# A look at formation energy and band gap in crystals of space group I-4

Here 13 crystals of space group I-4 are set side by side by their formation energy and band gap. Every value was computed with PBEsol using GPAW.

```json
[
  {"crystal": "Zr2TiSiO8", "formation energy (eV/atom)": -3.24, "band gap (eV)": 3.1},
  {"crystal": "HfSi2SnO8", "formation energy (eV/atom)": -2.64, "band gap (eV)": 3.0},
  {"crystal": "YV2BiO8", "formation energy (eV/atom)": -2.50, "band gap (eV)": 2.3},
  {"crystal": "Li2ZnSnS4", "formation energy (eV/atom)": -0.92, "band gap (eV)": 2.1},
  {"crystal": "MgCuAgSiS4", "formation energy (eV/atom)": -0.70, "band gap (eV)": 1.4},
  {"crystal": "AlGaHgSe4", "formation energy (eV/atom)": -0.58, "band gap (eV)": 1.4},
  {"crystal": "CaMgW2Se8", "formation energy (eV/atom)": -0.45, "band gap (eV)": 0.0},
  {"crystal": "GaTlCu2S4", "formation energy (eV/atom)": -0.43, "band gap (eV)": 0.0},
  {"crystal": "CdGePbSe4", "formation energy (eV/atom)": -0.33, "band gap (eV)": 1.3},
  {"crystal": "CuAgHgPbS4", "formation energy (eV/atom)": -0.20, "band gap (eV)": 0.0},
  {"crystal": "AlAu2BSe4", "formation energy (eV/atom)": -0.19, "band gap (eV)": 0.3},
  {"crystal": "MgHgSn2As4", "formation energy (eV/atom)": -0.14, "band gap (eV)": 0.0},
  {"crystal": "ZnAg2SiTe4", "formation energy (eV/atom)": -0.13, "band gap (eV)": 0.6}
]
```

Taken as a group, the 3 crystals that contain oxygen reach an average band gap of 2.8 eV, whereas the rest average 0.7 eV. The band gap and the formation energy tend to pull in opposite directions: where the band gap is larger, the formation energy is usually lower. The comparison between ZnAg2SiTe4 and CaMgW2Se8 breaks the pattern. The band gap is 0.6 eV for ZnAg2SiTe4 and 0.0 eV for CaMgW2Se8, but the formation energy of ZnAg2SiTe4, -0.13 eV/atom, is higher than the -0.45 eV/atom found for CaMgW2Se8.

Band gaps from PBEsol generally fall below the measured gaps.